# Densities of crystals of three elements

UPET calculations at the PET-OMat-S level gave the densities of the 15 crystals of three elements listed here. The mean atomic mass is not a calculated result but follows from the formula.

```
crystal    structure  mean atomic mass (u)  density (g/cm³)
Si4GeC          Imm2                  32.8            3.153
Rb2SnO2   P2_12_12_1                  64.3            4.182
Zr2Si3C5        P3m1                  32.7            4.223
Sc3GaN4       P2_1/m                  32.6            4.858
SiGe5N8          I-4                  35.9            5.276
Cu2SiO4       spinel                  31.3            5.307
ZrCoP2        P4/nmm                  53.0            6.117
Cu3TeSe2        P3m1                  79.4            6.168
Pb5TeS4         R-3m                 129.2            7.497
Lu2Ga8Cu      P4/mmm                  88.3            8.002
CoNi5Cu2          Pm                  59.9            9.045
Sc4GaPt3        R-3m                 104.3            9.455
Hf3VB4            Pm                  78.7           10.866
MgTaHg6        P-6m2                 176.1           13.560
FeOs2Sn      Heusler                 138.8           15.042
```

FeOs2Sn has the highest density in the table (15.042 g/cm³), and Si4GeC has the lowest (3.153 g/cm³). Where the mean atomic mass is higher, the density is mostly higher as well. Rb2SnO2 runs against this: its mean atomic mass is higher than that of Cu2SiO4 (64.3 u against 31.3 u), but its density is lower (4.182 g/cm³ against 5.307 g/cm³). Rb2SnO2 has heavier atoms than Cu2SiO4 but is still less dense. The cause is the larger room each atom of Rb2SnO2 takes up, 25.542 Å³ compared with 9.797 Å³. Pb5TeS4 and Hf3VB4 also deviate. The mean atomic mass of Pb5TeS4 is higher (129.2 u against 78.7 u), but its density, 7.497 g/cm³, is lower than the 10.866 g/cm³ of Hf3VB4. Since density is mean atomic mass over volume per atom, Pb5TeS4 is less dense than Hf3VB4 when its larger volume per atom (28.615 Å³ against 12.028 Å³) outweighs its heavier atoms, which is the case here. Mean density: 4.490 g/cm³ for the 4 crystals that contain silicon, 8.617 g/cm³ for the rest.